Listed are 8 crystals that contain selenium together with their volume per atom and formation energy. The values were calculated in the unnamed plane-wave code with r2SCAN. The mean atomic mass in the table is not a result of the calculations but follows directly from the chemical formula.

\begin{tabular}{lrrr}
\hline
crystal & mean atomic mass (u) & volume per atom (Å³) & formation energy (eV/atom) \\
\hline
AgBSe2 (I-42d) & 69.2 & 19.1 & -0.13 \\
ZnCu2GeTe3Se (P1) & 90.9 & 25.8 & -0.27 \\
HgPb3Se4 (P-43m) & 142.3 & 37.3 & -0.36 \\
In2SeS (P4/nmm) & 85.2 & 23.8 & -0.55 \\
BaSrH3Se6N (P-62c) & 59.7 & 23.4 & -0.58 \\
AlGaCuSe4 (I-4) & 68.0 & 23.4 & -0.63 \\
SnPb6Se7 (R-3m) & 136.8 & 29.2 & -0.64 \\
ZnCd3HgSe5 (Cc) & 99.8 & 27.6 & -0.67 \\
\hline
\end{tabular}

The largest volume per atom in the table belongs to HgPb3Se4 (37.3 Å³), the smallest to AgBSe2 (19.1 Å³). Crystals with a larger volume per atom tend, on the whole, to have a higher mean atomic mass as well. An exception is BaSrH3Se6N compared with AgBSe2: its volume per atom is larger, 23.4 Å³ against 19.1 Å³, yet its mean atomic mass, 59.7 u, is lower than the 69.2 u of AgBSe2.